For 8 point defects in crystals that contain arsenic, the maximum gap near the Fermi level, outward shift of the neighbours and defect formation energy were computed at the r2SCAN level with the unnamed plane-wave code. The values are given in the table.

```
crystal        crystal structure                                             defect  max. gap near the Fermi level (eV)  mean outward shift of neighbours (Å)  defect formation energy (eV)
Ga3InAs4                    Amm2         Ga vacancy (site 2 of 2), cell of 31 atoms                               0.648                                 -0.15                         3.709
Ga2AsP                     P-4m2                       Ga vacancy, cell of 31 atoms                               1.351                                 -0.15                         4.328
GaInAs2                     Amm2  Ga-on-In antisite (site 3 of 3), cell of 32 atoms                               0.293                                 -0.13                        -0.086
Al4Ga3AsP6                   R3m  Ga-on-Al antisite (site 3 of 4), cell of 56 atoms                               1.469                                  0.00                         0.460
Al5Ga2InAs2P6                 P1          P vacancy (site 3 of 6), cell of 31 atoms                               0.408                                  0.02                         4.386
ZnSnAsP                       Cc                        P vacancy, cell of 31 atoms                               0.349                                  0.06                         1.867
Ga6AsP5                     P3m1  As-on-Ga antisite (site 2 of 6), cell of 36 atoms                               0.574                                  0.14                         2.706
GaBAs2                       R3m                 As-on-B antisite, cell of 28 atoms                               0.769                                  0.35                         0.789
```

The defect formation energy and the outward shift of the neighbours did not follow each other in any evident way. The 3 crystals that contain indium had a mean outward shift of the neighbours of -0.09 Å, compared with 0.08 Å for the others. The defects were treated as neutral, and their energies refer to atoms exchanged with the pure elements.